Using UPET with PET-OMat-S, change in volume per atom and distance to the site's neighbours were calculated for 14 point defects in crystals that contain silicon. The table gives the results.

| crystal | crystal structure | defect | change in volume (%) | mean distance to neighbours (Å) |
|---|---|---|---|---|
| ZrSi2 | Fddd | Ge-doped, cell of 36 atoms | 0.41 | 3.009 |
| Si2Sn | P3m1 | 25% Sb | 0.82 | 2.659 |
| Si5GeSn2 | Pm | In-doped, cell of 32 atoms | 1.49 | 2.630 |
| Ta5Si3 | I4/mcm | 5% Nb | 0.05 | 2.576 |
| CoRuSi | P-62m | 11.1% Ni | −1.49 | 2.557 |
| Ca2SiCO6 | R32 | 25% Na | 3.44 | 2.532 |
| NiMoSi | half-Heusler | 25% Ga | 1.46 | 2.490 |
| SiGe | R3m | 6.25% P, +0.5% biaxial strain in the (0001) plane | −0.15 | 2.384 |
| MgSiP2 | I-42d | Be-doped, cell of 40 atoms | −1.98 | 2.282 |
| Si7GeC6 | Cm | 14.3% Al | 2.33 | 2.050 |
| Si4GeC3 | Amm2 | 8.33% B | 1.12 | 2.018 |
| TiSi4C5 | R3m | 20% N | −2.10 | 1.944 |
| Zr2SiGeO8 | P-4m2 | Al-doped, cell of 24 atoms | −5.03 | 1.745 |
| MgSiO3 | C2/c | 8.33% N | 1.07 | 1.693 |

Of all entries, Ca2SiCO6 with 25% Na has the largest change in volume per atom (3.44 %) and Al-doped Zr2SiGeO8 the smallest (−5.03 %). Within this set, the distance to the site's neighbours cannot be read off from the change in volume per atom.